### Data set of crystals of space group R3m: effective hole mass and band gap

Each row of the table is one of 6 crystals of space group R3m, and the columns give its effective hole mass and band gap. The numbers were calculated in GPAW with r2SCAN. The crystal structures were relaxed beforehand with a different method, PBEsol.

| crystal | hole mass (mₑ) | band gap (eV) |
|---|---|---|
| CsLiTa2O6 | 1.6 | 3.2 |
| ZrTiPb2O6 | 0.6 | 3.0 |
| TaCu3SeS3 | 0.7 | 2.0 |
| SiSnC2 | 0.4 | 1.2 |
| Al3InSb3As | 0.2 | 0.9 |
| AlIn3Sb3As | 0.2 | 0.4 |

The largest band gap here is that of CsLiTa2O6, 3.2 eV, and the smallest is that of AlIn3Sb3As, 0.4 eV. Across the table, a larger band gap tends to go with a larger effective hole mass. ZrTiPb2O6 and TaCu3SeS3 go against this tendency. ZrTiPb2O6 has the larger band gap of the two (3.0 eV against 2.0 eV), yet its effective hole mass (0.6 mₑ) is smaller than that of TaCu3SeS3 (0.7 mₑ).